Summary of effective electron mass and volume per atom across crystals that contain aluminium

This table holds effective electron mass and volume per atom of 19 crystals that contain aluminium, each computed with r2SCAN using VASP.

```
crystal        structure  electron mass (mₑ)  volume per atom (Å³)
ScAl2GaN4           P3m1                0.92                  11.6
NbAlO4              Cmmm                0.92                  10.3
Sc4AlGaIn2N8        Fmm2                0.73                  11.2
Al2GaBiO6             R3                0.60                  10.2
Sc2AlGaO6          P-6m2                0.58                  10.7
LuHfAlO5            Amm2                0.56                  13.0
AlGaInN3            I4mm                0.50                  10.9
Sc3AlGaN5             Cm                0.41                  10.5
BeAl2P2S           P-6m2                0.36                  18.6
Al2BAsP2           I-4m2                0.34                  18.1
Sc3Al3Ga5BN12       P31m                0.27                  11.4
Al8Ga2Sb5AsP4         C2                0.24                  24.9
Ga3AlN4               Cm                0.22                  11.2
MgAl2Se4           I-42m                0.22                  25.2
LiAlSe2              R3m                0.21                  23.0
AlAgTeS               P1                0.21                  25.6
Al3Ga2Sb4P           R3m                0.10                  27.3
AlGa4As5             I-4                0.07                  22.8
AlGa4Sb4As            Cm                0.04                  27.7
```

- The volume per atom tends to fall as the effective electron mass rises, with some exceptions.
- The comparison between ScAl2GaN4 and Sc3AlGaN5 breaks the pattern. The effective electron mass is 0.92 mₑ for ScAl2GaN4 and 0.41 mₑ for Sc3AlGaN5, but the volume per atom of ScAl2GaN4, 11.6 Å³, is larger than the 10.5 Å³ found for Sc3AlGaN5.
- Likewise, BeAl2P2S has a larger effective electron mass than Ga3AlN4 (0.36 mₑ against 0.22 mₑ) while its volume per atom (18.6 Å³) is larger than that of Ga3AlN4 (11.2 Å³).
- The 3 crystals that contain antimony have a mean volume per atom of 26.6 Å³. The others average 15.3 Å³.